### Calculated lattice thermal conductivity at 300 K, density and lattice parameter a of crystals of space group P3m1 that contain sulfur

Calculations with PBEsol in VASP give the lattice thermal conductivity at 300 K, density and lattice parameter a of the 16 crystals of space group P3m1 that contain sulfur shown in the table.

```json
[
  {"crystal": "ZnBeHgS3", "lattice thermal conductivity at 300 K (W/(m K))": 2.2, "density (g/cm³)": 5.32, "a (Å)": 3.753},
  {"crystal": "MgZn2S3", "lattice thermal conductivity at 300 K (W/(m K))": 16.6, "density (g/cm³)": 3.43, "a (Å)": 3.850},
  {"crystal": "Zn2Cd2TeS3", "lattice thermal conductivity at 300 K (W/(m K))": 1.9, "density (g/cm³)": 5.02, "a (Å)": 4.039},
  {"crystal": "Zn2CdS3", "lattice thermal conductivity at 300 K (W/(m K))": 10.5, "density (g/cm³)": 4.47, "a (Å)": 3.885},
  {"crystal": "Cd3TeS2", "lattice thermal conductivity at 300 K (W/(m K))": 4.6, "density (g/cm³)": 5.28, "a (Å)": 4.271},
  {"crystal": "MgCd2S3", "lattice thermal conductivity at 300 K (W/(m K))": 10.3, "density (g/cm³)": 3.98, "a (Å)": 4.086},
  {"crystal": "MgZnSeS", "lattice thermal conductivity at 300 K (W/(m K))": 10.7, "density (g/cm³)": 3.70, "a (Å)": 4.002},
  {"crystal": "ScCuS2", "lattice thermal conductivity at 300 K (W/(m K))": 5.3, "density (g/cm³)": 4.08, "a (Å)": 3.702},
  {"crystal": "MgBeCdS3", "lattice thermal conductivity at 300 K (W/(m K))": 6.1, "density (g/cm³)": 3.29, "a (Å)": 3.819},
  {"crystal": "Zn5HgSe2S4", "lattice thermal conductivity at 300 K (W/(m K))": 3.3, "density (g/cm³)": 5.30, "a (Å)": 3.906},
  {"crystal": "ZnCd2S3", "lattice thermal conductivity at 300 K (W/(m K))": 8.7, "density (g/cm³)": 4.67, "a (Å)": 4.000},
  {"crystal": "Hg3Se2S", "lattice thermal conductivity at 300 K (W/(m K))": 0.7, "density (g/cm³)": 7.87, "a (Å)": 4.283},
  {"crystal": "BeHgS2", "lattice thermal conductivity at 300 K (W/(m K))": 2.7, "density (g/cm³)": 5.92, "a (Å)": 3.714},
  {"crystal": "Cd3Te2S", "lattice thermal conductivity at 300 K (W/(m K))": 3.6, "density (g/cm³)": 5.59, "a (Å)": 4.436},
  {"crystal": "Zn3Te2S", "lattice thermal conductivity at 300 K (W/(m K))": 7.7, "density (g/cm³)": 5.36, "a (Å)": 4.135},
  {"crystal": "MgZn3S4", "lattice thermal conductivity at 300 K (W/(m K))": 17.3, "density (g/cm³)": 3.61, "a (Å)": 3.832}
]
```

Hg3Se2S has the lowest lattice thermal conductivity at 300 K (0.7 W/(m K)), and MgZn3S4 the highest (17.3 W/(m K)). The density broadly runs against the lattice thermal conductivity at 300 K: crystals whose lattice thermal conductivity at 300 K is higher mostly have a lower density. Zn2CdS3 departs from this: its lattice thermal conductivity at 300 K is higher than that of MgBeCdS3 (10.5 W/(m K) against 6.1 W/(m K)), yet its density is higher (4.47 g/cm³ against 3.29 g/cm³).

Calculations of this kind do not show whether all of these crystals can be made, and some exist only on paper.